# Crystals that contain cadmium and their formation energy and band gap

In this section we compare 7 crystals that contain cadmium. With PBE in GPAW 26.7.0, we calculate their formation energy and band gap, which the table lists. The column for mean atomic mass needs no calculation, since the formula alone determines it.

| crystal | structure | formation energy (eV/atom) | mean atomic mass (u) | band gap (eV) |
|---|---|---|---|---|
| Mg3CdHgSe5 | Imm2 | -0.92 | 78 | 1.160 |
| Cd2SeS | C2/m | -0.50 | 84 | 0.225 |
| Cd8Ni3Ir3 | C2/m | 0.13 | 118 | 0.000 |
| Mn3Zn2CdTe6 | P312 | -0.10 | 98 | 0.000 |
| CdAg2 | Immm | -0.06 | 109 | 0.000 |
| ZrHfCd2O6 | R3 | -2.43 | 59 | 2.341 |
| Cd3Se2S | P-3m1 | -0.49 | 88 | 0.000 |

Every crystal holds the same place in the ranking by mean atomic mass as in the ranking by formation energy. The formation energy ranges from -2.43 eV/atom for ZrHfCd2O6 up to 0.13 eV/atom for Cd8Ni3Ir3.